Data on maximum atomic spin moment and maximum shift of a host atom for point defects in crystals that contain indium

For 9 point defects in crystals that contain indium, the table reports maximum atomic spin moment and maximum shift of a host atom. All entries come from PBE calculations run in VASP.

```
crystal     crystal structure                                      defect  max. spin moment of an atom (μB)  max. shift of a host atom (Å)
CrInH2O4                   Pm         Cr-on-In antisite, cell of 32 atoms                              2.88                            0.2
AlIn3N4                    Pm  In vacancy (site 2 of 3), cell of 31 atoms                              0.45                            0.2
Al2Ga3InN6                 Cm  Al vacancy (site 1 of 2), cell of 35 atoms                              0.44                            0.3
ScIn3O6                    R3  In vacancy (site 1 of 3), cell of 29 atoms                              0.45                            0.3
Al3InN4                 P-43m                Al vacancy, cell of 31 atoms                              0.41                            0.3
InBiSe3                     –         In vacancy, sheet, cell of 19 atoms                              0.24                            0.4
GaInN2                   P3m1  Ga vacancy (site 3 of 3), cell of 35 atoms                              0.47                            0.4
In3AsP2                 I-4m2            P interstitial, cell of 31 atoms                              0.15                            1.0
In2AsP                  P-4m2           As interstitial, cell of 33 atoms                              0.16                            1.2
```

At 2.88 μB, the maximum atomic spin moment of the Cr-on-In antisite in CrInH2O4 is the largest listed. The P interstitial in In3AsP2 sits at the other end with 0.15 μB. Crystals with a larger maximum shift of a host atom mostly have a smaller maximum atomic spin moment, though there are exceptions. For the Ga vacancy in GaInN2 (maximum shift of a host atom 0.4 Å, maximum atomic spin moment 0.47 μB) and the Al vacancy in Al2Ga3InN6 (maximum shift of a host atom 0.3 Å, maximum atomic spin moment 0.44 μB), the tendency fails: the larger maximum shift of a host atom belongs to the Ga vacancy in GaInN2, yet its maximum atomic spin moment is larger.